You'll find 13 point defects in crystals that contain titanium listed below together with their substitution energy, change in volume per atom and distance to the site's neighbours, each calculated with PET-OMat-S using UPET.

```json
[
  {"crystal": "Zr2HfTiO8", "crystal structure": "Pm", "defect": "Bi-doped, cell of 48 atoms", "substitution energy (eV)": 5.947, "change in volume (%)": 4.6, "mean distance to neighbours (Å)": 2.3785},
  {"crystal": "TiSe", "crystal structure": "NiAs type", "defect": "Sn-doped, cell of 36 atoms", "substitution energy (eV)": 3.448, "change in volume (%)": 3.9, "mean distance to neighbours (Å)": 2.7652},
  {"crystal": "HfTiSi4", "crystal structure": "F222", "defect": "Mg-doped, cell of 36 atoms", "substitution energy (eV)": 2.446, "change in volume (%)": 1.2, "mean distance to neighbours (Å)": 2.8487},
  {"crystal": "HfTi7N4", "crystal structure": "Amm2", "defect": "C-doped, cell of 24 atoms", "substitution energy (eV)": 1.944, "change in volume (%)": 0.6, "mean distance to neighbours (Å)": 2.1143},
  {"crystal": "TiGeO4", "crystal structure": "P-42_1m", "defect": "Nb-doped, cell of 24 atoms", "substitution energy (eV)": 1.666, "change in volume (%)": 2.4, "mean distance to neighbours (Å)": 2.0229},
  {"crystal": "Ti2Pd", "crystal structure": "I4/mmm", "defect": "Ag-doped, cell of 27 atoms", "substitution energy (eV)": 1.443, "change in volume (%)": 0.9, "mean distance to neighbours (Å)": 2.7865},
  {"crystal": "Ti2AlC", "crystal structure": "P6_3/mmc", "defect": "P-doped, cell of 32 atoms", "substitution energy (eV)": 1.051, "change in volume (%)": 2.9, "mean distance to neighbours (Å)": 2.2922},
  {"crystal": "Ti", "crystal structure": "hcp", "defect": "Co-doped, cell of 36 atoms", "substitution energy (eV)": 0.360, "change in volume (%)": -1.2, "mean distance to neighbours (Å)": 2.8475},
  {"crystal": "TiAlCoAg", "crystal structure": "P4mm", "defect": "Hf-doped, −3.6% biaxial strain in the (001) plane, cell of 32 atoms", "substitution energy (eV)": 0.252, "change in volume (%)": 0.7, "mean distance to neighbours (Å)": 2.8391},
  {"crystal": "ZrHfTi2O8", "crystal structure": "Imm2", "defect": "Ta-doped, cell of 36 atoms", "substitution energy (eV)": 0.066, "change in volume (%)": 1.0, "mean distance to neighbours (Å)": 2.0100},
  {"crystal": "TiSe2O6", "crystal structure": "P2_1/c", "defect": "Ta-doped, cell of 36 atoms", "substitution energy (eV)": -0.129, "change in volume (%)": 0.9, "mean distance to neighbours (Å)": 1.9909},
  {"crystal": "TiNbAl2Ru4", "crystal structure": "P4/mmm", "defect": "Si-doped, cell of 32 atoms", "substitution energy (eV)": -0.484, "change in volume (%)": -0.5, "mean distance to neighbours (Å)": 2.6126},
  {"crystal": "Ti3NbC4", "crystal structure": "R-3m", "defect": "N-doped, cell of 32 atoms", "substitution energy (eV)": -2.018, "change in volume (%)": -0.4, "mean distance to neighbours (Å)": 2.1773}
]
```

The substitution energy ranges from -2.018 eV for N-doped Ti3NbC4 up to 5.947 eV for Bi-doped Zr2HfTiO8. There is a general tendency for the substitution energy to be higher where the change in volume per atom is larger. Take Ta-doped ZrHfTi2O8 and C-doped HfTi7N4, which do not fit: the change in volume per atom of Ta-doped ZrHfTi2O8 is larger (1.0 %, against 0.6 % for C-doped HfTi7N4), whilst its substitution energy is lower (0.066 eV, against 1.944 eV). The mean substitution energy is 2.601 eV for the 4 crystals that contain hafnium and 0.621 eV for all the others. Each defect is neutral, and its energy is taken relative to the pure elements for the atoms exchanged.